# Results for films with (110) faces: ionisation energy and minimum direct gap

The table below lists the ionisation energy and minimum direct gap of 10 films with (110) faces, all calculated with WC in PySCF. Before these runs, the structures had been relaxed using PBE.

\begin{tabular}{lrrrr}
\hline
crystal & crystal structure & film & ionisation energy (eV) & minimum direct gap (eV) \\
\hline
In3SbP2(110) & – & 13 Å, Sb at the surface & 4.292 & 0.3 \\
PbTe(110) & rock salt & 11.6 Å & 4.618 & 0.5 \\
InAs(110) & zinc blende & 10.9 Å & 4.866 & 0.5 \\
InP(110) & – & 13 Å, P at the surface & 5.250 & 0.9 \\
Zn3TeSe2(110) & – & 12 Å, Te at the surface & 5.064 & 1.3 \\
Zn3Se2S(110) & – & 12 Å, S at the surface & 5.615 & 1.5 \\
ZnSe(110) & – & 12 Å, Se at the surface & 5.592 & 1.6 \\
CsKSnCl6(110) & F-43m & 14.9 Å & 7.234 & 2.6 \\
BN(110) & zinc blende & 7.7 Å & 6.737 & 3.0 \\
Li2S(110) & antifluorite & 10.1 Å & 5.491 & 3.6 \\
\hline
\end{tabular}

The minimum direct gap ranged from 0.3 eV for In3SbP2(110) up to 3.6 eV for Li2S(110). The table showed a tendency for the ionisation energy to be higher in crystals whose minimum direct gap was larger.

Li2S(110) and Zn3Se2S(110) were one exception. Although Li2S(110) had the larger minimum direct gap (3.6 eV, against 1.5 eV for Zn3Se2S(110)), its ionisation energy of 5.491 eV was lower than the 5.615 eV of Zn3Se2S(110). Averaged over the 3 crystals that contain indium, the minimum direct gap was 0.6 eV, against 2.0 eV for the rest.